# Calculated formation energy and lattice parameter a of crystals of space group Pmm2 that contain selenium

In the following table, 16 crystals of space group Pmm2 that contain selenium are compared by their formation energy and lattice parameter a, each value calculated with PET-MAD-S 1.6+D3(BJ) in UPET.

| crystal | formation energy (eV/atom) | a (Å) |
|---|---|---|
| Mg4Te2SeS | −1.2969 | 4.2968 |
| Mg3HgSe2S2 | −1.2483 | 4.1405 |
| Al2Se2BrCl | −1.2436 | 3.5363 |
| Mg2Cd2SeS3 | −1.2389 | 4.1038 |
| Mg3CdTe2SeS | −1.1298 | 4.3314 |
| Mo2SeS3 | −0.9906 | 3.2010 |
| Mg2Cd2Te2SeS | −0.9723 | 4.3507 |
| Be2Cd2SeS3 | −0.9302 | 3.7157 |
| Be3HgSe2S2 | −0.8353 | 3.6330 |
| MgCd3Te2SeS | −0.8166 | 4.3721 |
| Zn3HgSe2S2 | −0.7619 | 3.9420 |
| Cd3HgSe2S2 | −0.6570 | 4.2381 |
| Cd4Te2SeS | −0.6451 | 4.4033 |
| Zn3HgTe2Se2 | −0.5607 | 4.1874 |
| CdHgTeSe | −0.4187 | 4.4801 |
| W3MoTe4Se4 | −0.3813 | 3.4056 |

- With 4.4801 Å, CdHgTeSe shows the largest lattice parameter a of the set, whereas Mo2SeS3, at 3.2010 Å, shows the smallest lattice parameter a.
- Comparing formation energy with lattice parameter a across the table reveals no clear pattern.
- For Mo2SeS3, the formation energy is −0.9906 eV/atom and the lattice parameter a is 3.2010 Å. For Mg2Cd2Te2SeS, the formation energy is nearly the same at −0.9723 eV/atom, while the lattice parameter a is clearly different at 4.3507 Å.
- Averaged over the 8 crystals that contain cadmium, the lattice parameter a is 4.2494 Å. For the remaining crystals the mean is 3.7928 Å.